The mean nearest-neighbour distance, formation energy and elastic constant C33 given below for 12 crystals that contain aluminium come from calculations with PET-OMat-S in UPET.

```
crystal	mean nearest-neighbour distance (Å)	formation energy (eV/atom)	C33 (GPa)
YVAl6 (I4mm)	2.7668	-0.262	162.26
Al2AgPdSn2 (P-6m2)	2.7277	-0.078	69.43
TiTaAlRu (P4mm)	2.7002	-0.332	159.67
YMn2Al3 (P6/mmm)	2.6467	-0.307	177.37
Al2Ru (I4/mmm)	2.6071	-0.676	250.29
Al3Ga2Sb2As3 (R3m)	2.5380	-0.260	114.14
Al3In2SbAs4 (R3m)	2.5344	-0.296	108.92
Al7Sb2As2P3 (R3m)	2.4614	-0.392	134.16
AlFe2Si (Heusler)	2.4265	-0.464	329.74
AlFe5Si4 (P4/mmm)	2.3722	-0.495	404.16
AlN (wurtzite)	1.9019	-1.467	363.30
AlB4PN4 (R3m)	1.6305	-0.699	653.39
```

On the whole, crystals with a higher elastic constant C33 tend to have a lower formation energy, although the trend is not without exceptions. A counterexample is YVAl6, whose elastic constant C33 (162.26 GPa) is higher than that of Al7Sb2As2P3 (134.16 GPa) but whose formation energy (-0.262 eV/atom) is higher than the value for Al7Sb2As2P3 (-0.392 eV/atom). Of all the crystals listed, Al2AgPdSn2 has the highest formation energy (-0.078 eV/atom) and AlN the lowest (-1.467 eV/atom). These calculations do not establish that all the crystals can be made, and some of them exist only on paper.